**Computed formation energy, mean nearest-neighbour distance and density for a set of crystals of space group Pnma**

The following values of formation energy, mean nearest-neighbour distance and density for 9 crystals of space group Pnma are calculated, not measured. The calculations used PET-MAD-S 1.6 as implemented in UPET.

| crystal | formation energy (eV/atom) | mean nearest-neighbour distance (Å) | density (g/cm³) |
|---|---|---|---|
| CaF2 | -4.2348 | 2.312 | 3.5 |
| GeAs2S4 | -0.1691 | 2.319 | 3.5 |
| SnAs2S4 | -0.2332 | 2.377 | 3.9 |
| PbAs2S4 | -0.3003 | 2.389 | 4.8 |
| WP | -0.3927 | 2.452 | 12.3 |
| TiIrSi | -1.0958 | 2.481 | 10.2 |
| AgSbS2 | -0.2682 | 2.496 | 5.1 |
| MoGe2 | -0.1438 | 2.586 | 8.6 |
| ZrGe | -0.8814 | 2.708 | 7.2 |

Along the series GeAs2S4 3.5 g/cm³, SnAs2S4 3.9 g/cm³, PbAs2S4 4.8 g/cm³, in which one element is replaced by the next down its group, the density rises at each step. Crystals with a higher density generally have a larger mean nearest-neighbour distance as well, though not without exception. WP does not follow this pattern: its density is higher than that of ZrGe (12.3 g/cm³ against 7.2 g/cm³), yet its mean nearest-neighbour distance is smaller (2.452 Å against 2.708 Å). Crystals that contain sulfur, of which there are 4, have a mean density of 4.3 g/cm³. The rest average 8.4 g/cm³.